The mean nearest-neighbour distance and density of states near the Fermi level of single layers

The table lists the mean nearest-neighbour distance and density of states near the Fermi level of 9 single layers. All values were calculated with optB86b-vdW in VASP.

| crystal | mean nearest-neighbour distance (Å) | DOS within 0.2 eV of the Fermi level (states/eV per atom) |
|---|---|---|
| TaTe2 | 2.80 | 0.720 |
| SnTeS | 2.74 | 0.427 |
| HfTeSe | 2.74 | 0.205 |
| WTe2 | 2.73 | 0.163 |
| GeSe2 | 2.59 | 0.320 |
| TiSnSe3S | 2.54 | 0.203 |
| ReSnSe2S2 | 2.48 | 0.224 |
| Ge | 2.38 | 0.189 |
| VMoS4 | 2.36 | 0.542 |

The density of states near the Fermi level is highest for TaTe2, with 0.720 states/eV per atom. It is lowest for WTe2, with 0.163 states/eV per atom. For these crystals, the mean nearest-neighbour distance and the density of states near the Fermi level appear unrelated.